# Calculated volume per atom and net spin moment per atom of crystals of space group Fm-3m that contain palladium

The table below gives the volume per atom and net spin moment per atom of 12 crystals of space group Fm-3m that contain palladium, calculated with PBE in VASP.

| crystal | volume per atom (Å³) | net moment per atom (μB) |
|---|---|---|
| Ni12Pd8W3Si6 | 13.25 | 0.00 |
| Zr6NiPd6Si16 | 15.70 | 0.00 |
| V3Pd20B6 | 13.27 | 0.06 |
| V3Cu8Pd12P6 | 14.54 | 0.07 |
| Ti2MnPd20C6 | 13.20 | 0.15 |
| V6Ga16Pd7 | 15.93 | 0.42 |
| Mn3Pd20P6 | 15.17 | 0.49 |
| Ni3Pd | 12.22 | 0.54 |
| Ni7Pd | 11.53 | 0.61 |
| FePd3 | 14.88 | 1.01 |
| Fe20Pd3As6 | 13.35 | 1.58 |
| Sc6Mn16Pd7 | 16.33 | 1.80 |

In this table, the net spin moment per atom and the volume per atom do not appear to be related in any clear way. Of the crystals in the table, Sc6Mn16Pd7 has the largest volume per atom, at 16.33 Å³, and Ni7Pd has the smallest volume per atom, at 11.53 Å³. The mean volume per atom is 13.18 Å³ for the 4 crystals that contain nickel, against 14.58 Å³ for the rest.